# Computed values for crystals that contain niobium: density of states near the Fermi level, formation energy and mean nearest-neighbour distance

This table covers 14 crystals that contain niobium. For each, the density of states near the Fermi level, formation energy and mean nearest-neighbour distance were computed with r2SCAN. VASP 6.6.1 was used.

```json
[
  {"crystal": "TaNbC2 (Pmm2)", "DOS within 0.2 eV of the Fermi level (states/eV per atom)": 0.79, "formation energy (eV/atom)": -0.274, "mean nearest-neighbour distance (Å)": 2.2652},
  {"crystal": "NbCo2Pt (Heusler)", "DOS within 0.2 eV of the Fermi level (states/eV per atom)": 0.86, "formation energy (eV/atom)": -0.214, "mean nearest-neighbour distance (Å)": 2.6240},
  {"crystal": "Zr3NbSi4 (Pmmm)", "DOS within 0.2 eV of the Fermi level (states/eV per atom)": 0.41, "formation energy (eV/atom)": -0.501, "mean nearest-neighbour distance (Å)": 2.6787},
  {"crystal": "ZrNb2MoN4 (Cm)", "DOS within 0.2 eV of the Fermi level (states/eV per atom)": 0.26, "formation energy (eV/atom)": -1.106, "mean nearest-neighbour distance (Å)": 2.2092},
  {"crystal": "NbMoS4 (Cmmm)", "DOS within 0.2 eV of the Fermi level (states/eV per atom)": 0.64, "formation energy (eV/atom)": -0.811, "mean nearest-neighbour distance (Å)": 2.4025},
  {"crystal": "TaNb3N4 (R-3m)", "DOS within 0.2 eV of the Fermi level (states/eV per atom)": 0.44, "formation energy (eV/atom)": -1.115, "mean nearest-neighbour distance (Å)": 2.1941},
  {"crystal": "NbCo6Mo (P-6m2)", "DOS within 0.2 eV of the Fermi level (states/eV per atom)": 0.94, "formation energy (eV/atom)": 0.055, "mean nearest-neighbour distance (Å)": 2.4583},
  {"crystal": "Nb3VC2N2 (R3m)", "DOS within 0.2 eV of the Fermi level (states/eV per atom)": 0.50, "formation energy (eV/atom)": -0.892, "mean nearest-neighbour distance (Å)": 2.1699},
  {"crystal": "SrNb2PbO6 (P4/mmm)", "DOS within 0.2 eV of the Fermi level (states/eV per atom)": 0.31, "formation energy (eV/atom)": -2.684, "mean nearest-neighbour distance (Å)": 2.1848},
  {"crystal": "NbPt6Mo (P-6m2)", "DOS within 0.2 eV of the Fermi level (states/eV per atom)": 0.54, "formation energy (eV/atom)": -0.483, "mean nearest-neighbour distance (Å)": 2.7311},
  {"crystal": "ZrNbAu2 (Amm2)", "DOS within 0.2 eV of the Fermi level (states/eV per atom)": 1.06, "formation energy (eV/atom)": -0.245, "mean nearest-neighbour distance (Å)": 2.8515},
  {"crystal": "TiNbAl5W (P4/mmm)", "DOS within 0.2 eV of the Fermi level (states/eV per atom)": 0.44, "formation energy (eV/atom)": -0.272, "mean nearest-neighbour distance (Å)": 2.7693},
  {"crystal": "Nb3In (Pm-3n)", "DOS within 0.2 eV of the Fermi level (states/eV per atom)": 1.48, "formation energy (eV/atom)": -0.048, "mean nearest-neighbour distance (Å)": 2.7319},
  {"crystal": "TiNb2CN2 (P3m1)", "DOS within 0.2 eV of the Fermi level (states/eV per atom)": 0.43, "formation energy (eV/atom)": -1.223, "mean nearest-neighbour distance (Å)": 2.1778}
]
```

On the whole, the density of states near the Fermi level is higher in crystals whose formation energy is higher. The trend is not without exceptions. Against this tendency, the density of states near the Fermi level of TiNbAl5W (0.44 states/eV per atom) is lower than that of NbMoS4 (0.64 states/eV per atom), although TiNbAl5W has a higher formation energy (-0.272 eV/atom against -0.811 eV/atom). The tendency is likewise broken by Zr3NbSi4 and TaNb3N4. For Zr3NbSi4, a formation energy of -0.501 eV/atom is obtained. For TaNb3N4, -1.115 eV/atom is obtained. So Zr3NbSi4 has the higher formation energy. Its density of states near the Fermi level of 0.41 states/eV per atom is still lower than that of TaNb3N4 (0.44 states/eV per atom).

Whether each of these crystals can actually be made is not shown by such calculations. Some are known only on paper.